Density of states near the Fermi level and substitution energy of platinum-doped crystals that contain arsenic

For 6 platinum-doped crystals that contain arsenic, the table gives density of states near the Fermi level and substitution energy. The values come from PBEsol calculations that I run in VASP.

```
crystal   crystal structure                      defect  DOS within 0.4 eV of the Fermi level (states/eV per atom)  substitution energy (eV)
GaNiPdAs             Pmn2_1  Pt-doped, cell of 32 atoms                                                       0.35                    -0.070
BaPd2As2             I4/mmm  Pt-doped, cell of 25 atoms                                                       0.48                     0.199
MgRh6As4              P-6m2  Pt-doped, cell of 33 atoms                                                       0.46                     0.415
LiRh2As             Heusler  Pt-doped, cell of 32 atoms                                                       0.61                     0.738
KFe2As2              I4/mmm  Pt-doped, cell of 25 atoms                                                       0.72                    -0.666
InPd5As              P4/mmm  Pt-doped, cell of 28 atoms                                                       0.22                     0.161
```

The substitution energy ranges from -0.666 eV for Pt-doped KFe2As2 up to 0.738 eV for Pt-doped LiRh2As. Here the density of states near the Fermi level and the substitution energy seem unrelated, at least in any way the table makes clear.

Each defect is neutral, and its energy is for atoms exchanged with the pure elements.